**Calculated isotopically pure lattice thermal conductivity at 300 K, band gap and longitudinal speed of sound of crystals of space group P3m1**

The isotopically pure lattice thermal conductivity at 300 K, band gap and longitudinal speed of sound in this table belong to 15 crystals of space group P3m1 and result from calculations with PBEsol in VASP.

```
crystal      lattice thermal conductivity at 300 K, single isotopes (W/(m K))  band gap (eV)  longitudinal speed of sound (km/s)
ScAl5N6                                                                   100            2.9                                9.61
Zn2BeS3                                                                    25            2.7                                6.07
MgBeSe2                                                                    16            2.6                                4.90
ZnCd2Te3                                                                    5            0.7                                3.36
Al4Sb3As                                                                   22            0.2                                4.83
MgCdHgSe3                                                                   2            0.2                                3.49
MgGeN2                                                                     62            0.2                                7.36
Ga3SbAsP                                                                   19            0.0                                4.74
Al3Ga3Sb5As                                                                20            0.0                                4.43
In6SbAs3P2                                                                  9            0.0                                4.07
In3SbAsP                                                                    9            0.0                                3.99
GaB2As3                                                                    57            0.0                                6.14
Al3Ga2InSb6                                                                13            0.0                                4.17
AlGaInSb3                                                                  13            0.0                                3.96
GaB2Sb3                                                                    29            0.0                                4.80
```

Of all entries, ScAl5N6 shows the highest isotopically pure lattice thermal conductivity at 300 K (100 W/(m K)) and MgCdHgSe3 the lowest (2 W/(m K)). In general, a higher isotopically pure lattice thermal conductivity at 300 K goes with a higher longitudinal speed of sound in this table. Al3Ga3Sb5As and MgBeSe2 go against the tendency. The isotopically pure lattice thermal conductivity at 300 K of Al3Ga3Sb5As is higher (20 W/(m K), compared with 16 W/(m K)), and still its longitudinal speed of sound is lower: 4.43 km/s compared with 4.90 km/s.